Films that contain cobalt: ionisation energy and electron affinity

This table covers 8 films that contain cobalt. It gives their ionisation energy and electron affinity, calculated with PBE. The program was CP2K. Structures: relaxed first with PBEsol, a separate method.

\begin{tabular}{lrrrr}
\hline
crystal & crystal structure & film & ionisation energy (eV) & electron affinity (eV) \\
\hline
MgCoF4(010) & Cmmm & 6.6 Å & 5.61 & 4.8 \\
CoNiB2(110) & Amm2 & 4.1 Å & 5.31 & 5.3 \\
Co2GeSeS2(001) & P2\_1 & 11.1 Å & 5.08 & 4.9 \\
CoSbS(100) & Pmn2\_1 & 3.6 Å & 4.80 & 4.6 \\
NbCoPb(110) & half-Heusler & 10.6 Å & 4.23 & 4.2 \\
Hf2CoCuGe2(11-20) & R3m & 8.2 Å & 4.15 & 4.1 \\
Y2CoAgBi2(11-20) & R3m & 4.6 Å & 3.54 & 3.4 \\
NaCoO2(11-20) & R-3m & 8.7 Å & 3.13 & 3.1 \\
\hline
\end{tabular}

CoNiB2(110) has the largest electron affinity in the table, 5.3 eV. NaCoO2(11-20) has the smallest electron affinity, 3.1 eV. There is a positive tendency. Where the electron affinity is larger, the ionisation energy is mostly higher too. Compare CoNiB2(110) and MgCoF4(010). The electron affinity of CoNiB2(110) is larger: 5.3 eV against 4.8 eV. But its ionisation energy is lower: 5.31 eV against 5.61 eV.